Each row is one of 10 point defects in crystals that contain rhodium. The distance to the site's neighbours and change in volume per atom come from calculations with MACE-MPA-0. The program was MACE 0.3.16.

```
crystal,crystal structure,defect,mean distance to neighbours (Å),change in volume (%)
BaRh2As2,I4/mmm,"P-doped, cell of 25 atoms",2.3438,-0.736
YRh2Ge2,I4/mmm,25% Si,2.3965,-1.850
Rh3Se8,R-3,"Ni-doped, cell of 33 atoms",2.4902,-0.515
Al5Rh2,P6_3/mmc,"Ir-doped, cell of 28 atoms",2.5277,0.573
YRh2Si2,I4/mmm,"Au-doped, cell of 25 atoms",2.5309,1.000
Cu2RhMo,P-6m2,25% Mn,2.6770,-0.806
Rh,fcc,6.25% Fe,2.6968,-0.492
Li8AlGa3Rh4,P-43m,"Cd-doped, cell of 32 atoms",2.7269,2.031
Co2Rh,P-6m2,12.5% Au,2.7640,4.889
Zr2Rh,I4/mcm,"Au-doped, cell of 24 atoms",2.8742,0.938
```

Here distance to the site's neighbours and change in volume per atom mostly rise together. A larger distance to the site's neighbours usually comes with a larger change in volume per atom. Compare Cu2RhMo with 25% Mn and Ni-doped Rh3Se8. Cu2RhMo with 25% Mn has the larger distance to the site's neighbours, 2.6770 Å against 2.4902 Å. But its change in volume per atom, −0.806 %, is smaller than the −0.515 % of Ni-doped Rh3Se8.